Below are 14 crystals that contain bromine. Their band gap, effective electron mass and effective hole mass were computed at the PBEsol level with VASP.

| crystal | band gap (eV) | electron mass (mₑ) | hole mass (mₑ) |
|---|---|---|---|
| Rb3BrO (Pm-3m) | 0.4 | 0.29 | 0.86 |
| Cu3AgBr4 (P-43m) | 0.4 | 0.11 | 0.37 |
| Tl2SnPbIBr5 (Pmmm) | 0.5 | 0.12 | 0.06 |
| Cu2BrCl (P3m1) | 0.5 | 0.17 | 0.56 |
| K2SnPbIBr5 (Pmmm) | 0.6 | 0.13 | 0.07 |
| Cs2Sn2Br3Cl3 (P4mm) | 0.7 | 0.41 | 0.15 |
| Cs3SnPb2Br9 (P-3m1) | 1.0 | 0.16 | 0.10 |
| LiAg2BrCl2 (P3m1) | 1.6 | 0.29 | 0.75 |
| CsKPb2Br6 (Amm2) | 1.9 | 0.25 | 0.26 |
| CsAg2BrCl2 (Cmcm) | 2.2 | 0.38 | 1.41 |
| La2I3Br3 (P-6) | 2.6 | 1.77 | 0.68 |
| Rb3I2Br (P4/mmm) | 3.3 | 0.29 | 0.90 |
| LaYBr3Cl3 (P-6) | 3.4 | 1.51 | 0.90 |
| CaBr2 (Pnnm) | 4.5 | 0.78 | 0.86 |

A tendency appears when we sort by the band gap. As the band gap becomes larger, the effective electron mass mostly becomes larger. An example against the trend is Cs3SnPb2Br9 compared with Rb3BrO. With 1.0 eV against 0.4 eV, Cs3SnPb2Br9 has the larger band gap. Its effective electron mass, however, is smaller: 0.16 mₑ against 0.29 mₑ. Next, compare CsKPb2Br6 with Cs2Sn2Br3Cl3. This comparison also goes against the tendency. The band gap is 1.9 eV for CsKPb2Br6 and 0.7 eV for Cs2Sn2Br3Cl3, so the band gap of CsKPb2Br6 is larger. The effective electron mass is 0.25 mₑ for CsKPb2Br6 and 0.41 mₑ for Cs2Sn2Br3Cl3. Thus the effective electron mass of CsKPb2Br6 is smaller than that of Cs2Sn2Br3Cl3. The effective electron mass ranges from 0.11 mₑ for Cu3AgBr4 to 1.77 mₑ for La2I3Br3. So La2I3Br3 has the largest value, and Cu3AgBr4 has the smallest.